**Computed longitudinal speed of sound, shear modulus and lattice parameter a for a set of crystals of space group Pm-3m that contain sulfur**

The table below gives the longitudinal speed of sound, shear modulus and lattice parameter a of 11 crystals of space group Pm-3m that contain sulfur, as calculated with r2SCAN in the unnamed code.

```
crystal,longitudinal speed of sound (km/s),shear modulus (GPa),a (Å)
Sr4Te3S,3.96,24.54,6.57
Sr4TeS3,4.69,30.51,6.24
Pb4Se3S,3.41,29.42,6.13
Pb4SeS3,3.57,30.77,6.03
SnPb3S4,3.81,31.65,5.94
Sn3PbS4,4.22,32.09,5.85
Yb4Se3S,3.79,46.07,5.76
Yb4SeS3,4.06,51.94,5.63
Lu3PbS4,4.16,42.49,5.53
Cd4S3O,4.81,40.77,5.30
Cd4SO3,5.02,48.44,4.92
```

A tendency is apparent: the lattice parameter a is mostly smaller in those crystals where the shear modulus is higher. The tendency does not hold for Yb4Se3S and Cd4S3O. With a shear modulus of 46.07 GPa, Yb4Se3S lies above Cd4S3O at 40.77 GPa, yet the lattice parameter a of Yb4Se3S is larger, with 5.76 Å against 5.30 Å. The shear modulus ranges from 24.54 GPa for Sr4Te3S to 51.94 GPa for Yb4SeS3.